# Computed ionisation energy and electron affinity for a set of films that contain thallium

This step of the workflow collects the ionisation energy and electron affinity of 8 films that contain thallium, each calculated with PBE using the unnamed plane-wave code.

| crystal | crystal structure | film | ionisation energy (eV) | electron affinity (eV) |
|---|---|---|---|---|
| Cs2TlMoF6(110) | Fm-3m | 13.5 Å | 3.0 | 2.05 |
| TlBiTe2(10-10) | R-3m | 7.9 Å | 4.5 | 4.35 |
| AlTlAsP(010) | Pm | 14.6 Å | 5.1 | 4.36 |
| InTlP2(11-20) | R3m | 6.4 Å | 5.1 | 4.43 |
| ErTlTeSe(11-20) | R3m | 4.3 Å | 5.3 | 5.22 |
| V2Tl4O7(10-10) | P-3m1 | 5.3 Å | 5.8 | 3.20 |
| RbTlSnF6(11-20) | P3m1 | 6.2 Å | 6.8 | 1.97 |
| Tl2SnCl6(111) | Fm-3m | 5.9 Å | 7.4 | 4.61 |

The largest electron affinity in the table belongs to ErTlTeSe(11-20) (5.22 eV), and the smallest to RbTlSnF6(11-20) (1.97 eV). There is no clear connection here between the electron affinity and the ionisation energy.